### Change in volume per atom and distance to the site's neighbours in point defects in crystals that contain germanium, computed values

We ran MACE-MPA-0 calculations in MACE for 8 point defects in crystals that contain germanium. The table shows the resulting change in volume per atom and distance to the site's neighbours.

```
crystal    crystal structure                      defect  change in volume (%)  mean distance to neighbours (Å)
ThGe2                   Cmmm                      10% Ba                  2.09                            3.277
CaHgGeSe3                P-6  In-doped, cell of 36 atoms                 -0.19                            2.524
Cu2GeSe3                Imm2  Ga-doped, cell of 30 atoms                 -0.11                            2.473
Si3Ge5                  P3m1  Sn-doped, cell of 48 atoms                  1.33                            2.580
SiGe4Sn3                P3m1                      25% Sb                  6.04                            2.652
Si3Ge4Sn                Pmm2                    6.25% As                  0.04                            2.574
Hf3Ge3N8                  R3                     6.25% C                  1.08                            2.056
CdCu2GeS4             Pmn2_1  Br-doped, cell of 32 atoms                  2.11                            2.759
```

Crystals with a larger change in volume per atom tend to have a larger distance to the site's neighbours as well. Take SiGe4Sn3 with 25% Sb and ThGe2 with 10% Ba. The change in volume per atom of SiGe4Sn3 with 25% Sb is larger (6.04 % vs. 2.09 %), but its distance to the site's neighbours is smaller (2.652 Å vs. 3.277 Å). This goes against the trend. There is a further exception. Hf3Ge3N8 with 6.25% C has a larger change in volume per atom than In-doped CaHgGeSe3, 1.08 % against -0.19 %. Its distance to the site's neighbours, however, is smaller. The values are 2.056 Å for Hf3Ge3N8 with 6.25% C and 2.524 Å for In-doped CaHgGeSe3. The distance to the site's neighbours spans from 2.056 Å for Hf3Ge3N8 with 6.25% C to 3.277 Å for ThGe2 with 10% Ba.